## Calculated density of states near the Fermi level and volume per atom of crystals of two elements

This section reports calculated density of states near the Fermi level and volume per atom for 10 crystals of two elements. All values were obtained with r2SCAN as implemented in VASP 6.6.1.

| crystal | structure | DOS within 0.2 eV of the Fermi level (states/eV per atom) | volume per atom (Å³) |
|---|---|---|---|
| Pd4Mo | I4/m | 0.80 | 14.9 |
| InCu2 | P6_3/mmc | 0.17 | 14.9 |
| PtSi | Pnma | 0.22 | 15.1 |
| Al3Ru2 | P-3m1 | 0.35 | 15.3 |
| ReW3 | R-3m | 0.64 | 15.5 |
| ScP2 | P6/mmm | 0.43 | 16.7 |
| NbAs | WC type | 0.18 | 17.6 |
| Si3Sn | Fm-3m | 0.51 | 17.9 |
| KN2 | I4/mmm | 0.63 | 18.2 |
| TiTe | WC type | 0.30 | 21.3 |

The highest density of states near the Fermi level in the table belongs to Pd4Mo (0.80 states/eV per atom), the lowest to InCu2 (0.17 states/eV per atom). In this table, the density of states near the Fermi level shows no clear dependence on the volume per atom. Although the volume per atom is almost identical for Al3Ru2 (15.3 Å³) and ReW3 (15.5 Å³), the density of states near the Fermi level is 0.35 states/eV per atom for the former and 0.64 states/eV per atom for the latter.